Here you will find 13 nitrogen-doped crystals, each with its substitution energy, maximum atomic spin moment and gap between filled and empty levels. None of these values are measured. They come from PBE calculations run in VASP.

| crystal | crystal structure | defect | substitution energy (eV) | max. spin moment of an atom (μB) | gap between filled and empty levels (eV) |
|---|---|---|---|---|---|
| LiCuAg6O4 | I222 | N-doped, cell of 24 atoms | 2.888 | 0.3 | 0.0 |
| ZnCr2O4 | I4_1/amd | N-doped, cell of 28 atoms | 3.290 | 2.8 | 0.1 |
| ZnGaTlO4 | R3m | N-doped, cell of 28 atoms | 4.482 | 0.3 | 0.0 |
| ZrP2O7 | Pa-3 | N-doped, cell of 40 atoms | 4.560 | 0.4 | 0.0 |
| TiO2 | Pbcn | N-doped, cell of 24 atoms | 4.913 | 0.5 | 0.9 |
| MgZnO2 | R-3m | N-doped, cell of 28 atoms | 5.147 | 0.3 | 0.0 |
| Ba2SrZr2SnO9 | Cmmm | N-doped, cell of 30 atoms | 5.175 | 0.5 | 0.5 |
| Lu2TaNbO8 | P2 | N-doped, cell of 24 atoms | 5.225 | 0.4 | 0.7 |
| MgZn2O3 | Pmm2 | N-doped, cell of 48 atoms | 5.233 | 0.5 | 0.2 |
| Sr2TaGaO6 | I4/m | N-doped, cell of 40 atoms | 5.264 | 0.4 | 0.0 |
| TiSi2O6 | C2 | N-doped, cell of 36 atoms | 5.297 | 0.5 | 0.6 |
| Al2O3 | R-3 | N-doped, cell of 40 atoms | 5.466 | 0.5 | 1.2 |
| LaHO | P4/nmm | N-doped, cell of 24 atoms | 5.561 | 0.4 | 0.0 |

Of the crystals in the table, 4 contain zinc. Their gap between filled and empty levels averages 0.1 eV, while the other crystals average 0.4 eV. Across the table, a larger gap between filled and empty levels tends to go with a larger maximum atomic spin moment. N-doped Lu2TaNbO8 and N-doped ZnCr2O4 go against this tendency. N-doped Lu2TaNbO8 has the larger gap between filled and empty levels of the two (0.7 eV against 0.1 eV), yet its maximum atomic spin moment (0.4 μB) is smaller than that of N-doped ZnCr2O4 (2.8 μB).